The workflow computed maximum atomic spin moment and formation energy for 13 crystals of space group P3m1. It used PBE+D3(BJ) as the method and VASP as the program. The results are collected in the following table. The mean atomic mass is not a calculated result. It follows directly from the chemical formula.

| crystal | max. spin moment of an atom (μB) | formation energy (eV/atom) | mean atomic mass (u) |
|---|---|---|---|
| HfVSnTe6 | 1.57 | -0.36 | 123.7 |
| VSnTe4 | 1.67 | -0.13 | 113.3 |
| VW3Se8 | 0.81 | -0.58 | 102.9 |
| VReTeSe3 | 0.63 | -0.30 | 100.3 |
| VWTe2SeS | 0.77 | -0.47 | 100.2 |
| HfVPtSe6 | 1.40 | -0.75 | 99.8 |
| Pt2Re2SeS7 | 0.11 | -0.08 | 88.8 |
| VMoTeSe3 | 0.85 | -0.57 | 85.2 |
| V3WTeSe7 | 0.88 | -0.60 | 84.8 |
| ZrVSe3S | 1.17 | -1.04 | 68.5 |
| Ti2VSe4S2 | 1.02 | -1.06 | 58.5 |
| NbV3Se4S4 | 0.84 | -0.88 | 57.5 |
| V2Mo2SeS7 | 0.73 | -0.96 | 49.8 |

In this table, a higher formation energy tends to go with a higher mean atomic mass. The tendency has exceptions. Compare Pt2Re2SeS7 with VW3Se8. The formation energy is -0.08 eV/atom for Pt2Re2SeS7 and -0.58 eV/atom for VW3Se8, so it is higher for Pt2Re2SeS7. The mean atomic mass is 88.8 u for Pt2Re2SeS7 and 102.9 u for VW3Se8, which is lower for Pt2Re2SeS7. The comparison of VMoTeSe3 with HfVPtSe6 gives another exception. VMoTeSe3 reaches the higher formation energy of the two, with -0.57 eV/atom for VMoTeSe3 and -0.75 eV/atom for HfVPtSe6. For mean atomic mass, the value of VMoTeSe3 is lower, with 85.2 u for VMoTeSe3 and 99.8 u for HfVPtSe6. Some of the crystals listed exist only on paper. These calculations cannot show whether all of them can be made.